Calculated density, formation energy and volume per atom for crystals of space group I4/mmm

We calculated density, formation energy and volume per atom for 6 crystals of space group I4/mmm with PET-OMAD-S, using UPET 0.3.1, and put the results in the table below. The mean atomic mass follows directly from the chemical formula, so no calculation was needed for it.

```
crystal     density (g/cm³)  formation energy (eV/atom)  volume per atom (Å³)  mean atomic mass (u)
InAu3                  16.4                       −0.12                17.891                176.43
LiAu2P2                 8.7                       −0.12                17.654                 92.57
Sn2Pb2SeS3              6.8                       −0.50                25.407                103.37
Na4AsI                  2.6                       −0.53                31.069                 48.96
Sc4InN5                 5.3                       −1.62                11.443                 36.47
Ba3Sc2S6                3.9                       −2.07                26.784                 63.11
```

Roughly speaking, crystals with a higher formation energy tend to have a higher density too. It doesn't hold for Na4AsI compared with Sc4InN5. Its formation energy is higher (−0.53 eV/atom against −1.62 eV/atom), yet its density, at 2.6 g/cm³, is lower than that of Sc4InN5, at 5.3 g/cm³.